Maximum atomic spin moment and density of states near the Fermi level of point defects in crystals that contain manganese

Each row gives maximum atomic spin moment and density of states near the Fermi level for one of 17 point defects in crystals that contain manganese. The numbers were calculated with PBEsol, using SIESTA 5.4.2. Structure relaxation was done separately, with PBE.

```
crystal	crystal structure	defect	max. spin moment of an atom (μB)	DOS within 0.4 eV of the Fermi level (states/eV per atom)
MnTe	NiAs type	N interstitial, cell of 37 atoms	4.11	0.26
MnPtSb	half-Heusler	Pt vacancy, cell of 23 atoms	4.01	0.34
Mn3NiTe4	P2/m	25% Sb	3.89	0.68
Mg2Mn2N	Cmmm	Cu-doped, cell of 30 atoms	3.84	0.62
Mn3Co3Pt2	P4mm	25% Au	3.69	1.03
MnCoSb	half-Heusler	Ni-doped, cell of 24 atoms	3.48	0.60
Mn2FeCo3Ni6	Pmm2	16.7% Li	3.19	1.10
MnNi6Se8	Fm-3m	Se vacancy (5-fold site), cell of 29 atoms	3.14	0.83
MnCo4Ni3	P-4m2	16.7% Cu	2.90	1.19
Mn2Co21B6	Fm-3m	Mn-on-Co antisite (12-fold site), cell of 29 atoms	2.84	1.23
La2MnFeSi2	P-4m2	Mn vacancy, cell of 23 atoms	2.62	0.92
MnBe4Ru	P6_3mc	Be-on-Ru antisite, cell of 36 atoms	2.53	0.41
MnCrO4	Cmmm	Mn-on-Cr antisite, cell of 24 atoms	2.51	0.35
MnB2	P6/mmm	Mn vacancy, cell of 23 atoms	2.40	0.31
CaMnSi	P4/nmm	Si-on-Mn antisite, cell of 24 atoms	2.35	0.69
NbMn2Al	Heusler	Nb vacancy, cell of 31 atoms	2.09	0.76
Mn2Al5	P4/mbm	25% Zn	1.98	0.46
```

Sorting by maximum atomic spin moment does not bring any clear order into the density of states near the Fermi level. The mean density of states near the Fermi level is 1.03 states/eV per atom for the 5 crystals that contain cobalt. It is 0.55 states/eV per atom for all other entries.